Calculated maximum atomic spin moment, maximum gap near the Fermi level and substitution energy of zinc-doped crystals that contain oxygen

Using PBE as implemented in Quantum ESPRESSO, we computed the maximum atomic spin moment, maximum gap near the Fermi level and substitution energy of 15 zinc-doped crystals that contain oxygen. The table below summarizes these values.

```json
[
  {"crystal": "GaInO3", "crystal structure": "R32", "defect": "Zn-doped, cell of 40 atoms", "max. spin moment of an atom (μB)": 0.088, "max. gap near the Fermi level (eV)": 1.423, "substitution energy (eV)": 1.98},
  {"crystal": "Ga2CdO4", "crystal structure": "spinel", "defect": "Zn-doped, cell of 28 atoms", "max. spin moment of an atom (μB)": 0.130, "max. gap near the Fermi level (eV)": 1.152, "substitution energy (eV)": 2.72},
  {"crystal": "LaGaO3", "crystal structure": "R-3c", "defect": "Zn-doped, cell of 30 atoms", "max. spin moment of an atom (μB)": 0.116, "max. gap near the Fermi level (eV)": 3.281, "substitution energy (eV)": 2.77},
  {"crystal": "Ga2O3", "crystal structure": "R-3c", "defect": "Zn-doped, cell of 40 atoms", "max. spin moment of an atom (μB)": 0.101, "max. gap near the Fermi level (eV)": 2.251, "substitution energy (eV)": 2.88},
  {"crystal": "Ga4GeO8", "crystal structure": "C2/m", "defect": "Zn-doped, cell of 26 atoms", "max. spin moment of an atom (μB)": 0.160, "max. gap near the Fermi level (eV)": 1.956, "substitution energy (eV)": 2.90},
  {"crystal": "NaLiN2O6", "crystal structure": "R-3", "defect": "Zn-doped, cell of 40 atoms", "max. spin moment of an atom (μB)": 0.049, "max. gap near the Fermi level (eV)": 2.669, "substitution energy (eV)": 3.22},
  {"crystal": "AlNi2SbO6", "crystal structure": "R3", "defect": "Zn-doped, cell of 40 atoms", "max. spin moment of an atom (μB)": 1.470, "max. gap near the Fermi level (eV)": 0.887, "substitution energy (eV)": 4.25},
  {"crystal": "Li2Al3AgO6", "crystal structure": "C2/m", "defect": "Zn-doped, cell of 36 atoms", "max. spin moment of an atom (μB)": 0.237, "max. gap near the Fermi level (eV)": 2.317, "substitution energy (eV)": 4.91},
  {"crystal": "ScAlO3", "crystal structure": "R32", "defect": "Zn-doped, cell of 40 atoms", "max. spin moment of an atom (μB)": 0.099, "max. gap near the Fermi level (eV)": 4.228, "substitution energy (eV)": 5.62},
  {"crystal": "ScAlIn2O6", "crystal structure": "R3", "defect": "Zn-doped, cell of 40 atoms", "max. spin moment of an atom (μB)": 0.106, "max. gap near the Fermi level (eV)": 2.207, "substitution energy (eV)": 5.80},
  {"crystal": "Al2Ga2SiO8", "crystal structure": "Cm", "defect": "Zn-doped, cell of 26 atoms", "max. spin moment of an atom (μB)": 0.158, "max. gap near the Fermi level (eV)": 3.008, "substitution energy (eV)": 5.85},
  {"crystal": "Al2O3", "crystal structure": "R-3c", "defect": "Zn-doped, cell of 40 atoms", "max. spin moment of an atom (μB)": 0.117, "max. gap near the Fermi level (eV)": 5.253, "substitution energy (eV)": 6.04},
  {"crystal": "GaBO3", "crystal structure": "R-3c", "defect": "Zn-doped, cell of 40 atoms", "max. spin moment of an atom (μB)": 0.141, "max. gap near the Fermi level (eV)": 3.042, "substitution energy (eV)": 6.19},
  {"crystal": "YAlO3", "crystal structure": "R-3c", "defect": "Zn-doped, cell of 40 atoms", "max. spin moment of an atom (μB)": 0.120, "max. gap near the Fermi level (eV)": 5.043, "substitution energy (eV)": 6.32},
  {"crystal": "ScGaO3", "crystal structure": "R-3", "defect": "Zn-doped, cell of 40 atoms", "max. spin moment of an atom (μB)": 0.090, "max. gap near the Fermi level (eV)": 3.896, "substitution energy (eV)": 7.03}
]
```

As a rule, though not without exceptions, a higher substitution energy goes along with a larger maximum gap near the Fermi level in this set. An exception is Zn-doped ScAlIn2O6: its substitution energy is higher than that of Zn-doped LaGaO3 (5.80 eV against 2.77 eV), yet its maximum gap near the Fermi level is smaller (2.207 eV against 3.281 eV).